The table below lists the mean nearest-neighbour distance and surface energy of 9 films that contain calcium, calculated with MACE-MPA-0+D3(BJ) in MACE 0.3.16.

```
crystal,crystal structure,film,mean nearest-neighbour distance (Å),surface energy (J/m²)
Ca2PtO4(100),Pbam,5.7 Å,2.0924,1.968
CaCdGeP2(11-20),P6_3mc,7.9 Å,2.5276,0.757
SrCaPCl(110),P4/mmm,6.1 Å,2.8744,0.501
SrCaTi2O6(100),I-42m,10.8 Å,1.9893,1.267
CaO(001),rock salt,14.2 Å,2.3706,1.030
Ca3MnO4(010),C2/m,6.6 Å,2.1785,1.677
CaLi4N2(110),I4_1/amd,5.3 Å,1.9866,1.615
Ca4Bi2O(100),I4/mmm,9.4 Å,2.6766,0.943
SrCa3O4(010),C2/m,5.2 Å,2.3392,1.746
```

Among these crystals, Ca2PtO4(100) has the highest surface energy, at 1.968 J/m², and SrCaPCl(110) the lowest, at 0.501 J/m². Crystals with a higher surface energy tend to have a smaller mean nearest-neighbour distance. The comparison of SrCa3O4(010) with SrCaTi2O6(100) departs from the trend: the surface energy is 1.746 J/m² for SrCa3O4(010) and 1.267 J/m² for SrCaTi2O6(100), but the mean nearest-neighbour distance is 2.3392 Å and 1.9893 Å, so SrCa3O4(010) has the larger value. A mean surface energy of 1.438 J/m² is found for the 6 crystals that contain oxygen, compared with 0.958 J/m² for the rest.